Crystals that contain hafnium: Young's modulus, transverse speed of sound and maximum zone-centre phonon frequency without LO shift

This table contains 18 crystals that contain hafnium with their Young's modulus, transverse speed of sound and maximum zone-centre phonon frequency without LO shift, calculated with MACE-MPA-0 in MACE.

| crystal | Young's modulus (GPa) | transverse speed of sound (km/s) | max. phonon at Γ, no LO shift (cm⁻¹) |
|---|---|---|---|
| Sr2HfTiO6 (Amm2) | 197.45 | 3.577 | 778 |
| ZrHfCuP (P2_1/m) | 209.61 | 3.004 | 314 |
| HfC (rock salt) | 496.90 | 4.037 | 387 |
| HfTaC (P3m1) | 198.22 | 2.341 | 474 |
| HfO2 (P2_1/c) | 240.59 | 3.050 | 721 |
| ZrHf2VN4 (Pmm2) | 308.99 | 3.423 | 533 |
| HfGeO4 (I4_1md) | 238.29 | 3.452 | 798 |
| Hf2GeN4 (P2_1/m) | 112.40 | 2.349 | 674 |
| Hf2SiN4 (Cc) | 199.10 | 2.950 | 778 |
| BaCaHf2O6 (Fm-3m) | 240.68 | 3.619 | 818 |
| HfIrAs (half-Heusler) | 155.89 | 2.112 | 165 |
| HfSnS4 (I-4) | 11.14 | 1.133 | 378 |
| Hf2TiCN2 (I4mm) | 436.99 | 4.014 | 553 |
| HfGe2SnO8 (Cm) | 158.35 | 3.076 | 734 |
| HfNbSi (Pnma) | 234.44 | 3.132 | 357 |
| HfNbN (P3m1) | 217.22 | 2.739 | 532 |
| HfNb3O8 (Pmmm) | 193.66 | 3.316 | 627 |
| Hf2WMoSi8 (C222) | 272.08 | 3.671 | 341 |

Young's modulus: maximum 496.90 GPa for HfC, minimum 11.14 GPa for HfSnS4. In most cases, the higher the Young's modulus, the higher the transverse speed of sound. One exception: Young's modulus is 240.59 GPa for HfO2 and 197.45 GPa for Sr2HfTiO6, while transverse speed of sound is 3.050 km/s for HfO2 and 3.577 km/s for Sr2HfTiO6, so the transverse speed of sound of HfO2 is lower despite its higher Young's modulus. Likewise, HfNbN (Young's modulus 217.22 GPa, transverse speed of sound 2.739 km/s) and HfNb3O8 (Young's modulus 193.66 GPa, transverse speed of sound 3.316 km/s) do not follow the tendency: HfNbN has the higher Young's modulus, but its transverse speed of sound is lower.